Table of band gap, Debye temperature, mean nearest-neighbour distance and bulk modulus for crystals of space group Fm-3m that contain oxygen

This table covers 8 crystals of space group Fm-3m that contain oxygen. For each crystal it gives band gap, Debye temperature, mean nearest-neighbour distance and bulk modulus. The values come from PBEsol calculations run in VASP.

| crystal | band gap (eV) | elastic Debye temperature (K) | mean nearest-neighbour distance (Å) | bulk modulus (GPa) |
|---|---|---|---|---|
| KLiTa2O6 | 2.177 | 603 | 2.145 | 207 |
| RbLiTa2O6 | 2.127 | 584 | 2.156 | 205 |
| CsLiTa2O6 | 2.041 | 561 | 2.178 | 201 |
| Ba2TiTaO6 | 0.000 | 526 | 2.186 | 180 |
| Ca6SiGeO2 | 0.000 | 504 | 2.529 | 64 |
| NaLaTa2O6 | 0.000 | 432 | 2.161 | 211 |
| Ba2NbFeO6 | 0.000 | 424 | 2.169 | 150 |
| Ba2TaSnO6 | 0.000 | 406 | 2.210 | 141 |

Crystals with a higher bulk modulus mostly have a smaller mean nearest-neighbour distance. CsLiTa2O6 and Ba2NbFeO6 are an example of an exception. Although the bulk modulus of CsLiTa2O6 is higher, at 201 GPa against 150 GPa, its mean nearest-neighbour distance is larger, at 2.178 Å against 2.169 Å.

Band gaps calculated with PBEsol are usually smaller than measured ones.